## A table of band gap and ionisation energy for films with (11-20) faces

For 8 films with (11-20) faces, the band gap and ionisation energy were calculated with HSE06 in the unnamed code, and the results are collected below. The crystal structures had been relaxed beforehand with a different method, PBEsol.

```
crystal             crystal structure                     film  band gap (eV)  ionisation energy (eV)
Al2SbP(11-20)                     R3m                   18.5 Å           0.88                   5.106
AlInSbAs(11-20)                  P3m1                    6.5 Å           1.24                   5.457
GaIn3N4(11-20)                    R3m                    8.6 Å           1.34                   5.775
HfSiC2(11-20)                       –  10 Å, Hf at the surface           1.49                   4.029
GaAgBrN(11-20)                    R3m                    6.7 Å           1.93                   6.415
Mg2ZnO3(11-20)                  P-3m1                    9.0 Å           2.94                   5.607
Cs2TiBr3Cl3(11-20)                R3m                    3.7 Å           3.25                   7.256
LiCuBrCl(11-20)                  P3m1                   11.6 Å           4.01                   6.593
```

At 7.256 eV, the ionisation energy of Cs2TiBr3Cl3(11-20) is the highest in the table. At the other end stands HfSiC2(11-20), whose ionisation energy of 4.029 eV is the lowest. Crystals with a higher ionisation energy tend to have a larger band gap as well. Not every pair fits, however. Compared with HfSiC2(11-20), AlInSbAs(11-20) has the higher ionisation energy, 5.457 eV against 4.029 eV, and still its band gap of 1.24 eV is smaller than the 1.49 eV of HfSiC2(11-20).